Work function and density of states near the Fermi level for a set of films with (010) faces

The table below lists the work function and density of states near the Fermi level of 10 films with (010) faces, all calculated at the LDA level with SIESTA. Structural relaxation had been carried out in advance with PBEsol.

```
crystal        crystal structure                   film  work function (eV)  DOS within 0.2 eV of the Fermi level (states/eV per atom)
W2Si3Ge(010)                Amm2                  4.6 Å                 4.7                                                        0.8
Pd7Se2(010)               P2_1/c                  5.3 Å                 5.0                                                        0.9
Ni2SiGe(010)              P2_1/m                  5.1 Å                 4.6                                                        0.5
PdPtSiGe(010)             P2_1/m                  3.6 Å                 4.9                                                        0.7
HfTiSiGe(010)                 Pm                 16.5 Å                 3.8                                                        0.5
TiAl6Ni(010)                C2/m                  9.8 Å                 4.2                                                        0.6
Fe3Te4S2(010)                  –  9 Å, S at the surface                 5.1                                                        0.7
RuWO5(010)                  Amm2                  9.8 Å                 5.5                                                        0.3
WMo(010)                    Imma                  8.9 Å                 4.6                                                        0.8
W2Mo(010)                   Fmmm                 11.1 Å                 4.6                                                        0.7
```

The extremes of density of states near the Fermi level are found in Pd7Se2(010) (0.9 states/eV per atom) and RuWO5(010) (0.3 states/eV per atom). Knowing the density of states near the Fermi level of a crystal in this set would tell one little about its work function.